**Calculated values: density and volume per atom of crystals that contain aluminium**

The table below lists density and volume per atom for 17 crystals that contain aluminium, calculated with MACE-MPA-0 in MACE. Note on the mass column: it is determined by the formula and involves no calculation.

<table>
<tr><th>crystal</th><th>structure</th><th>mean atomic mass (u)</th><th>density (g/cm³)</th><th>volume per atom (Å³)</th></tr>
<tr><td>Al5Ag</td><td>P4/mmm</td><td>40.46</td><td>4.05</td><td>16.60</td></tr>
<tr><td>Al3GaP4</td><td>P-43m</td><td>34.32</td><td>2.75</td><td>20.75</td></tr>
<tr><td>Hf4AlCdC2</td><td>P-6m2</td><td>109.67</td><td>10.62</td><td>17.14</td></tr>
<tr><td>YAlCo3Si</td><td>P6/mmm</td><td>53.46</td><td>6.20</td><td>14.33</td></tr>
<tr><td>Al2SnO5</td><td>Cmcm</td><td>31.58</td><td>4.65</td><td>11.28</td></tr>
<tr><td>YAlAs2</td><td>P3m1</td><td>66.43</td><td>3.87</td><td>28.53</td></tr>
<tr><td>Al2GaInN4</td><td>I-42m</td><td>36.82</td><td>5.08</td><td>12.04</td></tr>
<tr><td>MgAl2O4</td><td>Imma</td><td>20.32</td><td>3.52</td><td>9.59</td></tr>
<tr><td>AlGa3Sb4</td><td>R3m</td><td>90.40</td><td>5.03</td><td>29.83</td></tr>
<tr><td>AlGaIn2AsP3</td><td>Pmm2</td><td>61.77</td><td>4.23</td><td>24.27</td></tr>
<tr><td>TiAl</td><td>CsCl type</td><td>37.42</td><td>3.80</td><td>16.35</td></tr>
<tr><td>LuSc2AlO6</td><td>R3</td><td>38.79</td><td>5.65</td><td>11.40</td></tr>
<tr><td>Al2BiSb</td><td>P-4m2</td><td>96.18</td><td>5.08</td><td>31.44</td></tr>
<tr><td>LaAl2P</td><td>P6_222</td><td>55.96</td><td>4.27</td><td>21.76</td></tr>
<tr><td>Na2AlBC2</td><td>P-6m2</td><td>17.97</td><td>2.40</td><td>12.42</td></tr>
<tr><td>TiAl2</td><td>Cmcm</td><td>33.94</td><td>3.54</td><td>15.93</td></tr>
<tr><td>AlCuMo</td><td>Imma</td><td>62.16</td><td>7.59</td><td>13.59</td></tr>
</table>

Volume per atom ranges from 9.59 Å³ for MgAl2O4 to 31.44 Å³ for Al2BiSb. In most cases, the crystal with the larger volume per atom also has the higher mean atomic mass. Al3GaP4 and AlCuMo do not fit the tendency. The volume per atom of Al3GaP4 is larger (20.75 Å³ against 13.59 Å³), while its mean atomic mass is lower (34.32 u against 62.16 u). 3 of the crystals contain oxygen. Their mean volume per atom is 10.76 Å³, compared with 19.64 Å³ for the rest. Not all of these crystals are necessarily makeable. The calculations don't address that, and some exist only on paper.